In this exercise we work with 7 crystals that contain magnesium, whose minimum direct gaps were computed at the HSE06@PBE level in GPAW 26.7.0. These values were computed on structures relaxed beforehand with PBEsol. Keep in mind that the mean atomic mass follows from the formula alone.

```
crystal     structure  mean atomic mass (u)  minimum direct gap (eV)
MgTe        rock salt                    76                    3.109
Mg2AsI            R3m                    63                    1.516
MgSnO2           R-3m                    44                    2.029
LiMgP    half-Heusler                    21                    3.350
Mg2SiO4          Imma                    20                    6.624
Mg2SiO4         P-3m1                    20                    6.602
MgSiO3            R32                    20                    7.289
```

Of all entries, MgSiO3 shows the largest minimum direct gap (7.289 eV), while Mg2AsI shows the smallest (1.516 eV). As a rule, though not without exceptions, a higher mean atomic mass goes with a smaller minimum direct gap in this table. Against the tendency, MgTe combines a higher mean atomic mass than Mg2AsI (76 u against 63 u) with a minimum direct gap that is larger (3.109 eV against 1.516 eV). Splitting the table helps. For the 3 crystals that contain silicon, the mean minimum direct gap is 6.838 eV, and for the remaining ones it is 2.501 eV.